On the density of states near the Fermi level, mean nearest-neighbour distance and work function of films that contain gold

The table lists the density of states near the Fermi level, mean nearest-neighbour distance and work function of 9 films that contain gold, calculated with PBE in the unnamed code.

```
crystal	crystal structure	film	DOS within 0.2 eV of the Fermi level (states/eV per atom)	mean nearest-neighbour distance (Å)	work function (eV)
CuAuPtRu(110)	Pmm2	9.0 Å	1.1	2.5907	5.19
InAu2Pd6Sb3(100)	–	8 Å, Au at the surface	0.6	2.7196	4.89
CuAu(11-20)	WC type	7.1 Å	0.3	2.5863	4.78
CoNi2AuSi4(110)	–	9 Å, Au at the surface	0.3	2.3253	4.77
Au3PdSn2(10-10)	–	12 Å, Pd at the surface	0.4	2.7614	4.62
CuAuSn2(010)	–	11 Å, Sn at the surface	0.5	2.6777	4.42
Ti3Au(111)	Cu3Au type	11.6 Å	1.7	2.8520	4.23
InAuSn(001)	C2/m	5.8 Å	0.6	2.8785	4.04
Zr2Au(100)	I4/mmm	9.9 Å	1.0	2.9221	3.44
```

CuAuPtRu(110) had the largest work function, 5.19 eV, and Zr2Au(100) the smallest, 3.44 eV. A larger work function tended to go with a smaller mean nearest-neighbour distance. CuAuPtRu(110) and CoNi2AuSi4(110) went against this. CuAuPtRu(110) had the larger work function, 5.19 eV against 4.77 eV, but its mean nearest-neighbour distance, 2.5907 Å, was larger than the 2.3253 Å of CoNi2AuSi4(110). For the crystals that contain copper, 3 in all, the mean work function came to 4.80 eV. The others averaged 4.33 eV.